For 8 crystals that contain copper, we calculated volume per atom and net spin moment per atom with PBE+U, using VASP 6.6.1. The results are given in the following table.

```
crystal      structure  volume per atom (Å³)  net moment per atom (μB)
NaNiCuO2          Pnma                  12.6                       0.4
LiCrCuF6        P4_2nm                  11.3                       0.2
VMn2Cu3O6         C2/m                  12.1                       0.0
Co2CuAs2O8          P1                  12.7                       0.1
Fe8Ni3CuO16         C2                  11.1                       0.0
VCuAgO4           Pnma                  12.6                       0.0
VCrCuO4           Imma                  12.4                       0.0
Mn4Cu3BiO12       Im-3                  10.4                       0.8
```

The 3 crystals that contain vanadium have a mean net spin moment per atom of 0.0 μB, the others one of 0.3 μB. No clear connection between the net spin moment per atom and the volume per atom can be seen in these data.